We calculated the volumes per atom of 6 crystals of space group Imma with SevenNet-0+D3(BJ) in SevenNet 0.13.0. The table reports the results. Unlike the other columns, the mean atomic mass requires no calculation beyond the formula.

| crystal | volume per atom (Å³) | mean atomic mass (u) |
|---|---|---|
| MgAl2O4 | 9.379 | 20.3 |
| MgGa2O4 | 10.313 | 32.5 |
| MgAlInO4 | 11.304 | 32.9 |
| MgIn2O4 | 12.775 | 45.4 |
| MgSnO2 | 16.494 | 43.8 |
| Ca3SiO | 20.296 | 32.9 |

The volume per atom ranges from 9.379 Å³ for MgAl2O4 to 20.296 Å³ for Ca3SiO. The mean atomic mass and the volume per atom mostly rise together in this table. The tendency does not hold for MgIn2O4 and Ca3SiO. Although the mean atomic mass is higher for MgIn2O4, at 45.4 u compared with 32.9 u, its volume per atom of 12.775 Å³ is smaller than the 20.296 Å³ of Ca3SiO. MgGa2O4 and Ca3SiO match closely in mean atomic mass, at 32.5 u and 32.9 u respectively. Their volumes per atom, 10.313 Å³ and 20.296 Å³, do not. The series MgAl2O4 9.379 Å³, MgGa2O4 10.313 Å³, MgIn2O4 12.775 Å³ replaces one element by its heavier homologues. Each replacement raises the volume per atom.